This data set lists the distance to the site's neighbours and change in volume per atom of 17 point defects in crystals that contain cadmium, all calculated with LDA in CP2K 2026.2.

```
crystal     crystal structure                                                              defect  mean distance to neighbours (Å)  change in volume (%)
In2CdO4                spinel                                                              25% Mg                            2.107                -3.634
CdSnP2                  I-42d                                          Ag-doped, cell of 32 atoms                            2.437                -0.846
Zn5CdTeSe5                 Cm                                                            6.67% Cu                            2.383                -0.750
CdHgTeS                    Cm                   25% Ga, +1.5% biaxial strain in the (11-20) plane                            2.563                -0.432
Cd3Te2Se                 P3m1                                          As-doped, cell of 36 atoms                            2.570                -0.356
Cd3TeSe2                 P3m1                                          As-doped, cell of 54 atoms                            2.539                -0.217
ZnCdO2                   P3m1                                                            11.1% In                            2.056                 0.015
CdO               zinc blende                                          In-doped, cell of 32 atoms                            2.073                 0.060
CdH2O2                  P-3m1  Al-doped, +1% biaxial strain in the (0001) plane, cell of 30 atoms                            1.957                 0.543
MgCdS2                   R-3m                                          In-doped, cell of 28 atoms                            2.669                 0.583
Zn3CdTe4                   Pm                                                            16.7% Al                            2.680                 1.658
CdHg2Te3                 P3m1                                           I-doped, cell of 24 atoms                            3.067                 2.083
CdS                  wurtzite                    25% As, −0.8% biaxial strain in the (0001) plane                            2.620                 3.162
CdP2                   Pna2_1                                          Pb-doped, cell of 24 atoms                            2.532                 3.425
Mg2Zn2CdO5                 Cm                                                               25% Y                            2.121                 4.972
MgZn2CdO4                  Pm                                                              25% In                            2.084                 5.017
AlInCdO4                  R3m                    25% Cl, +1.5% biaxial strain in the (0001) plane                            2.439                18.998
```

Of all entries, AlInCdO4 with 25% Cl has the largest change in volume per atom, at 18.998 %, while In2CdO4 with 25% Mg has the smallest change in volume per atom, at -3.634 %. No clear trend connects the distance to the site's neighbours with the change in volume per atom here. With distances to the site's neighbours of 2.437 Å and 2.439 Å, Ag-doped CdSnP2 and AlInCdO4 with 25% Cl are almost alike in this respect, yet their changes in volume per atom differ clearly, at -0.846 % and 18.998 %.